I ran PBE calculations in VASP 6.6.1 for 8 crystals of space group C2 and collected their formation energy and maximum atomic spin moment in the table below. Unlike the calculated columns, the mean atomic mass needs nothing beyond the formula.

| crystal | formation energy (eV/atom) | max. spin moment of an atom (μB) | mean atomic mass (u) |
|---|---|---|---|
| V2MnFeO7 | −1.993 | 4.25 | 29.5 |
| KMnP2S7 | −0.512 | 3.62 | 34.6 |
| Mn3Cr3As2 | −0.007 | 2.14 | 58.8 |
| Mn6BP | −0.314 | 1.84 | 46.4 |
| Mn3Cr3P2 | −0.373 | 1.56 | 47.8 |
| Co6BP | −0.251 | 1.38 | 49.4 |
| K4IrRuO6 | −1.109 | 0.90 | 45.5 |
| V5O12 | −2.294 | 0.82 | 26.3 |

Within this table, the maximum atomic spin moment does not follow the formation energy in either direction. Of all entries, V2MnFeO7 shows the largest maximum atomic spin moment (4.25 μB), while V5O12 shows the smallest maximum atomic spin moment (0.82 μB). Crystals that contain manganese (5 of them) average 2.68 μB in maximum atomic spin moment, while the remaining ones average 1.03 μB.